### Formation energy, elastic constant C33 and elastic constant C11 of crystals of space group P-4m2

Calculations with MACE-MPA-0 in MACE 0.3.16 give the formation energy, elastic constant C33 and elastic constant C11 of the 8 crystals of space group P-4m2 listed in the table below.

<table>
<tr><th>crystal</th><th>formation energy (eV/atom)</th><th>C33 (GPa)</th><th>C11 (GPa)</th></tr>
<tr><td>Pt2NCl</td><td>0.30</td><td>233</td><td>96.93</td></tr>
<tr><td>NbFeCo3Cu3</td><td>0.07</td><td>229</td><td>224.41</td></tr>
<tr><td>LiTlSnP2</td><td>-0.10</td><td>56</td><td>20.32</td></tr>
<tr><td>LiTlSnSb2</td><td>-0.11</td><td>39</td><td>24.75</td></tr>
<tr><td>Al2BiAs</td><td>-0.13</td><td>80</td><td>76.13</td></tr>
<tr><td>LiTlSnAs2</td><td>-0.17</td><td>46</td><td>22.02</td></tr>
<tr><td>MgZn2CdTe4</td><td>-0.58</td><td>54</td><td>64.30</td></tr>
<tr><td>HfNbO4</td><td>-3.06</td><td>287</td><td>354.79</td></tr>
</table>

The highest elastic constant C33 in the table belongs to HfNbO4 (287 GPa), the lowest to LiTlSnSb2 (39 GPa). On the whole, the elastic constant C11 is higher where the elastic constant C33 is higher. This is a tendency, not a strict law.

The tendency does not hold for LiTlSnP2 and LiTlSnSb2. Here the crystal with the higher elastic constant C33, LiTlSnP2 (56 GPa against 39 GPa), has the lower elastic constant C11: 20.32 GPa against 24.75 GPa. If we separate the 3 crystals that contain tin from the rest, the mean elastic constant C33 is 47 GPa in the first group and 177 GPa in the second. Consider the series LiTlSnP2 56 GPa, LiTlSnAs2 46 GPa, LiTlSnSb2 39 GPa. One element is replaced by the next one down its group, and each time the elastic constant C33 decreases.

Whether all of these crystals can be made is not something a calculation of this kind can show, and some are known only on paper.